The maximum atomic spin moments of crystals of space group Pmmm

For 13 crystals of space group Pmmm, we collect here the maximum atomic spin moments as calculated with r2SCAN using the unnamed code. All calculations start from structures that had already been relaxed with PBEsol. The mean atomic mass in the table requires no calculation, since it follows from the formula.

```
crystal	mean atomic mass (u)	max. spin moment of an atom (μB)
Ti2NbVO8	31	1.14
HfNbVMoO8	46	1.33
CoPd	83	2.12
InFe3Co4	65	3.08
TaMnB4	47	3.15
InFe3Co3Ir	81	3.17
MnFe2Co4Ni5	58	3.20
InFe3Co2Ir2	98	3.25
InFe3CoIr3	115	3.34
MnFeNi2	57	3.35
InFe3Ir4	131	3.40
InFe3Rh4	87	3.44
MnFe2Ni5Pt4	103	3.85
```

At one end of the range sits MnFe2Ni5Pt4, with a maximum atomic spin moment of 3.85 μB. At the other end is Ti2NbVO8, with 1.14 μB. The mean atomic mass and the maximum atomic spin moment tend to rise together, with a higher mean atomic mass generally accompanied by a larger maximum atomic spin moment. CoPd does not fit this tendency: its mean atomic mass is higher than that of MnFeNi2 (83 u against 57 u), yet its maximum atomic spin moment is smaller (2.12 μB against 3.35 μB). On average, the maximum atomic spin moment comes to 3.34 μB for the 9 crystals that contain iron and to 1.94 μB for the others. When a single element is replaced by the next heavier member of its group, the maximum atomic spin moment does not change in one direction (InFe3Co4 3.08 μB, InFe3Rh4 3.44 μB, InFe3Ir4 3.40 μB).